### Maximum atomic spin moment and mean nearest-neighbour distance of sheets that contain vanadium

This file holds maximum atomic spin moment and mean nearest-neighbour distance for 10 sheets that contain vanadium. The values come from PBEsol calculations run in VASP.

\begin{tabular}{lrr}
\hline
crystal & max. spin moment of an atom (μB) & mean nearest-neighbour distance (Å) \\
\hline
V2Te3S & 0.713 & 2.49 \\
Hf3VS8 & 0.984 & 2.44 \\
V2CO2 & 0.322 & 1.81 \\
V2GeO2 & 0.912 & 1.91 \\
VSbTe4 & 1.192 & 2.73 \\
VMn2SbSe5 & 4.123 & 2.62 \\
YVS6 & 0.747 & 2.27 \\
V2SiO2 & 0.391 & 1.90 \\
V2TeSe2 & 1.891 & 2.52 \\
ZrVSe2S2 & 1.023 & 2.45 \\
\hline
\end{tabular}

VSbTe4 has the largest mean nearest-neighbour distance in the table, 2.73 Å. V2CO2 has the smallest mean nearest-neighbour distance, 1.81 Å. Sorting by maximum atomic spin moment roughly sorts by mean nearest-neighbour distance too. Crystals with a larger maximum atomic spin moment mostly have a larger mean nearest-neighbour distance. Hf3VS8 is an exception. Its maximum atomic spin moment is larger than that of V2Te3S (0.984 μB against 0.713 μB). Yet its mean nearest-neighbour distance is smaller: 2.44 Å against 2.49 Å.